For each of 12 films with (11-20) faces, the table gives the surface energy and ionisation energy as calculated with PBE in GPAW.

| crystal | crystal structure | film | surface energy (J/m²) | ionisation energy (eV) |
|---|---|---|---|---|
| MgCdTe2(11-20) | R3m | 13.9 Å | 0.31 | 5.55 |
| GaAuTe2(11-20) | R3m | 4.5 Å | 0.06 | 5.39 |
| TlBiSe2(11-20) | R-3m | 10.8 Å | 0.38 | 4.37 |
| GeSn2Pb3(11-20) | P3m1 | 7.1 Å | 0.26 | 4.14 |
| SiSnC2(11-20) | P3m1 | 6.7 Å | 1.61 | 5.07 |
| HfMoN2(11-20) | P-6m2 | 4.4 Å | 2.26 | 3.48 |
| GeTe(11-20) | R3m | 16.9 Å | 0.25 | 4.76 |
| Na3Li3Sb2(11-20) | P3m1 | 10.1 Å | 0.30 | 3.35 |
| TlBiS2(11-20) | R-3m | 8.3 Å | 0.22 | 4.81 |
| ZnSnN2(11-20) | R3m | 10.2 Å | 1.16 | 5.04 |
| In2SbAs(11-20) | P3m1 | 6.8 Å | 0.35 | 4.98 |
| VAlC2(11-20) | P3m1 | 8.5 Å | 1.91 | 4.19 |

Sorting by ionisation energy does not bring the surface energy into any clear order. The mean ionisation energy is 5.23 eV over the 3 crystals that contain tellurium and 4.38 eV over the remainder.

With ionisation energy values of 4.14 eV and 4.19 eV, GeSn2Pb3(11-20) and VAlC2(11-20) are nearly matched, while their surface energy values of 0.26 J/m² and 1.91 J/m² are not. Values of ionisation energy range from 3.35 eV for Na3Li3Sb2(11-20) to 5.55 eV for MgCdTe2(11-20).